**Computed values for crystals that contain tellurium: band gap, Young's modulus and volume per atom**

Here we have 8 crystals that contain tellurium. For each one the table gives the band gap, Young's modulus and volume per atom. These are calculated values, from r2SCAN+D3(BJ) runs in VASP 6.6.1.

```
crystal      structure  band gap (eV)  Young's modulus (GPa)  volume per atom (Å³)
Al2TeSe           P3m1          1.331                  41.51                  28.0
ZrTe2        CdI2 type          0.000                  48.99                  30.7
CuTe              Pmmn          0.000                  43.90                  22.4
Si4TeS7             P1          2.460                  18.63                  26.1
Sb2Te2Se3         C2/m          0.688                  23.55                  32.7
SbAsTeSe2         P2/m          0.283                  53.04                  26.7
CdTe       zinc blende          1.210                  37.66                  34.7
Cd2TeS           P-4m2          0.951                  39.84                  29.6
```

A rough rule holds in this set. A higher Young's modulus tends to come with a smaller band gap. Treat it as a tendency only. Not every pair follows the trend. For Al2TeSe the Young's modulus is 41.51 GPa and the band gap is 1.331 eV. For Sb2Te2Se3 they are 23.55 GPa and 0.688 eV. So Al2TeSe has the higher Young's modulus, but its band gap is larger. Start with the extremes. SbAsTeSe2 has the highest Young's modulus in the table, at 53.04 GPa. Si4TeS7 has the lowest, at 18.63 GPa.